Crystals that contain antimony: effective hole mass and minimum direct gap

For 10 crystals that contain antimony, the effective hole mass and minimum direct gap were calculated with r2SCAN+rVV10 using VASP. The results are given below. The calculations used structures previously relaxed with PBEsol.

| crystal | hole mass (mₑ) | minimum direct gap (eV) |
|---|---|---|
| GaAlSb2 (I-42d) | 0.14 | 1.242 |
| Ga4Sb2AsP (Cm) | 0.10 | 0.588 |
| Ga5SbAs2P2 (I-4m2) | 0.15 | 0.858 |
| Al4Sb2AsP (Cm) | 0.25 | 1.290 |
| Al5Ga2InSb2As6 (Pm) | 0.30 | 1.047 |
| AlGa5Sb6 (P3m1) | 0.10 | 0.446 |
| LiSbTe2 (P-3m1) | 0.29 | 0.975 |
| AlIn2Sb2P (Imm2) | 0.11 | 0.468 |
| BiSbTe3 (Pnma) | 0.20 | 0.604 |
| AlIn3SbAs3 (Pmm2) | 0.08 | 0.429 |

- Crystals with a larger minimum direct gap tend to have a larger effective hole mass.
- GaAlSb2 and LiSbTe2 run against this tendency: GaAlSb2 has the larger minimum direct gap (1.242 eV against 0.975 eV), yet its effective hole mass is smaller (0.14 mₑ against 0.29 mₑ).
- The tendency also fails for Al4Sb2AsP relative to Al5Ga2InSb2As6. With a larger minimum direct gap of 1.290 eV compared with 1.047 eV, Al4Sb2AsP nevertheless shows a smaller effective hole mass, 0.25 mₑ against 0.30 mₑ.
- At 0.30 mₑ, the effective hole mass of Al5Ga2InSb2As6 is the largest in the set. That of AlIn3SbAs3, 0.08 mₑ, is the smallest.